SevenNet calculations with SevenNet-0+D3(BJ) give the maximum shift of a host atom and defect formation energy listed here for 14 oxygen vacancies.

| crystal | crystal structure | defect | max. shift of a host atom (Å) | defect formation energy (eV) |
|---|---|---|---|---|
| LaOF | P4/nmm | O vacancy, cell of 23 atoms | 0.06 | 7.5 |
| ScAl2GaO6 | R3 | O vacancy (site 2 of 2), cell of 39 atoms | 0.14 | 7.1 |
| MgZnAl2Ga2O8 | Imm2 | O vacancy (next to 2 Al, 1 Ga and 1 Mg), cell of 27 atoms | 0.66 | 7.0 |
| Lu2Si2O7 | P4_12_12 | O vacancy (site 2 of 4), cell of 43 atoms | 0.36 | 6.9 |
| ScInO3 | P6_3/mmc | O vacancy (3-fold site), cell of 29 atoms | 0.10 | 6.4 |
| Mg3ZnO4 | Pm-3m | O vacancy (next to 4 Mg and 2 Zn), cell of 31 atoms | 0.36 | 6.3 |
| Li8CeO6 | R-3 | O vacancy, cell of 29 atoms | 0.63 | 6.2 |
| Al3GaO6 | R3 | O vacancy (site 1 of 2), cell of 39 atoms | 0.61 | 6.2 |
| KTaO3 | cubic perovskite | O vacancy, cell of 34 atoms | 0.19 | 5.7 |
| BaSrTi2O6 | P4mm | O vacancy (site 4 of 4), cell of 29 atoms | 0.21 | 5.1 |
| AlInO3 | R32 | O vacancy (next to 2 Al), cell of 39 atoms | 0.33 | 5.1 |
| Si3SnO8 | C2 | O vacancy (site 3 of 4), cell of 23 atoms | 0.54 | 4.1 |
| Te6Br2O11 | Cmcm | O vacancy (site 1 of 4), cell of 37 atoms | 0.48 | 2.4 |
| Mg2Pd3O8 | P6_3mc | O vacancy (next to 3 Pd), cell of 25 atoms | 0.19 | 1.2 |

In this table the maximum shift of a host atom and the defect formation energy show no clear relation. Of all crystals here, the O vacancy in MgZnAl2Ga2O8 has the largest maximum shift of a host atom and the O vacancy in LaOF the smallest.